Calculated Debye temperature, Poisson's ratio, shear modulus and density of crystals that contain sulfur

For 12 crystals that contain sulfur, the Debye temperature, Poisson's ratio, shear modulus and density were calculated with HSE06, using VASP 6.6.1, and are collected in the table.

| crystal | elastic Debye temperature (K) | Poisson's ratio | shear modulus (GPa) | density (g/cm³) |
|---|---|---|---|---|
| Be4SO3 (P-43m) | 1059.3 | 0.22 | 122 | 2.827 |
| GaBiSO6 (P312) | 505.2 | 0.31 | 77 | 6.710 |
| ZrSiS4 (I4_1/amd) | 442.2 | 0.29 | 44 | 3.256 |
| MgS (wurtzite) | 376.7 | 0.34 | 21 | 2.067 |
| AlCdPS (R3m) | 353.9 | 0.30 | 34 | 3.732 |
| MgZnS2 (P3m1) | 352.4 | 0.33 | 26 | 2.997 |
| AlAgS2 (P3m1) | 349.9 | 0.31 | 35 | 4.500 |
| Al2GaAg3S6 (P31m) | 321.5 | 0.33 | 31 | 4.777 |
| Mg4TeS3 (Cm) | 298.0 | 0.34 | 18 | 2.658 |
| AlGa2Ag3S6 (P31m) | 291.0 | 0.35 | 27 | 5.041 |
| Mg2TeS (Cm) | 249.2 | 0.34 | 16 | 3.128 |
| Cd2SeS (P3m1) | 203.5 | 0.36 | 17 | 5.119 |

Crystals with a higher Poisson's ratio mostly have a lower shear modulus. One exception is given by AlGa2Ag3S6 and MgS, with values of Poisson's ratio of 0.35 and 0.34 and values of shear modulus of 27 GPa and 21 GPa. Here the crystal with the higher Poisson's ratio, AlGa2Ag3S6, has the higher shear modulus. Calculations of this kind do not establish that every one of these crystals can be made. Some of them exist only on paper.